Work function, mean nearest-neighbour distance and surface energy of films with (10-10) faces

The table below lists the work function, mean nearest-neighbour distance and surface energy of 8 films with (10-10) faces, as calculated with PBEsol in Quantum ESPRESSO 7.5.

| crystal | crystal structure | film | work function (eV) | mean nearest-neighbour distance (Å) | surface energy (J/m²) |
|---|---|---|---|---|---|
| Be2Fe(10-10) | P6_3/mmc | 10.8 Å | 4.9 | 2.14 | 3.24 |
| HgTe(10-10) | P3_221 | 9.1 Å | 4.5 | 2.77 | 0.44 |
| TiMoN2(10-10) | P-3m1 | 9.8 Å | 4.3 | 2.07 | 2.23 |
| Nb2CN(10-10) | R-3m | 4.5 Å | 4.3 | 2.03 | 3.05 |
| CoCu3Sn4(10-10) | P-3m1 | 7.0 Å | 4.2 | 2.53 | 1.14 |
| Hf2S(10-10) | P6_3/mmc | 8.7 Å | 4.0 | 2.54 | 2.24 |
| LiCd(10-10) | R-3m | 5.2 Å | 3.6 | 2.81 | 0.69 |
| CsC8(10-10) | P6/mmm | 12.9 Å | 2.9 | 1.62 | 2.62 |

LiCd(10-10) shows the largest mean nearest-neighbour distance in the table (2.81 Å), while the smallest belongs to CsC8(10-10) (1.62 Å). As the mean nearest-neighbour distance increases, the surface energy mostly decreases. Not every pair follows this pattern. For Be2Fe(10-10) the mean nearest-neighbour distance is 2.14 Å and for CsC8(10-10) it is 1.62 Å, so Be2Fe(10-10) has the larger mean nearest-neighbour distance, yet the surface energy of Be2Fe(10-10), 3.24 J/m², is higher than the 2.62 J/m² of CsC8(10-10).